Values of band gap and mean nearest-neighbour distance in crystals that contain gallium

Below are calculated band gap and mean nearest-neighbour distance for 8 crystals that contain gallium. The values come from TPSS calculations run in VASP 6.6.1. Unlike the other columns, the mean atomic mass does not come from the calculations but from the formula.

\begin{tabular}{lrrrr}
\hline
crystal & structure & band gap (eV) & mean nearest-neighbour distance (Å) & mean atomic mass (u) \\
\hline
MnGaNi2 & Heusler & 0.0 & 2.485 & 60.51 \\
Al2GaAsP2 & P3m1 & 1.2 & 2.392 & 43.43 \\
Ga2InN3 & P3m1 & 0.3 & 1.982 & 49.38 \\
Al3GaFe2 & C2 & 0.2 & 2.489 & 43.73 \\
GaInSbAs & Pmm2 & 0.0 & 2.610 & 95.31 \\
GaIn7N8 & Pmm2 & 0.0 & 2.123 & 61.59 \\
GaIn5As4P2 & Cm & 0.0 & 2.566 & 83.79 \\
GaB3As4 & P-43m & 0.5 & 2.166 & 50.23 \\
\hline
\end{tabular}

The mean atomic mass of Al2GaAsP2 (43.43 u) is close to that of Al3GaFe2 (43.73 u). Their band gaps, 1.2 eV and 0.2 eV, are not. Where the mean atomic mass is higher, the band gap is usually smaller.

GaB3As4 has a higher mean atomic mass than Al3GaFe2, 50.23 u against 43.73 u, but a larger band gap, 0.5 eV against 0.2 eV. This runs against the trend. The 4 crystals that contain indium have a mean band gap of 0.1 eV. For the others, the mean is 0.5 eV.